### Results for point defects in crystals that contain nitrogen: maximum gap near the Fermi level and maximum atomic spin moment

For 9 point defects in crystals that contain nitrogen, the maximum gap near the Fermi level and maximum atomic spin moment were calculated with PBE+D3(BJ) using GPAW. The results are tabulated below. The geometries came from an earlier relaxation with PBEsol.

```
crystal,crystal structure,defect,max. gap near the Fermi level (eV),max. spin moment of an atom (μB)
Si3Ge3N8,Pm,"Ge vacancy (site 1 of 3), cell of 27 atoms",2.64,0.340
Ge2SiN4,P2_1/m,"Ge vacancy (site 2 of 2), cell of 27 atoms",2.20,0.333
SiGeN2O,Cm,"P-doped, cell of 30 atoms",1.84,0.286
Ge3N4,P6_3/m,"C-doped, cell of 28 atoms",1.27,0.246
Si2GeN4,Pm,"C-doped, cell of 28 atoms",2.49,0.233
Si3N4,P6_3/m,12.5% C,2.85,0.223
AlN,wurtzite,"Al vacancy, cell of 35 atoms",3.27,0.219
BN,Cmc2_1,"Si-doped, +1.6% biaxial strain in the (11-20) plane, cell of 32 atoms",2.86,0.196
InAlN2,Cm,"Si-doped, +1% biaxial strain in the (10-10) plane, cell of 32 atoms",0.46,0.170
```

The largest maximum atomic spin moment in the table belonged to the Ge vacancy in Si3Ge3N8 (0.340 μB), the smallest to Si-doped InAlN2 (0.170 μB). No clear relation between the maximum atomic spin moment and the maximum gap near the Fermi level appeared in this table.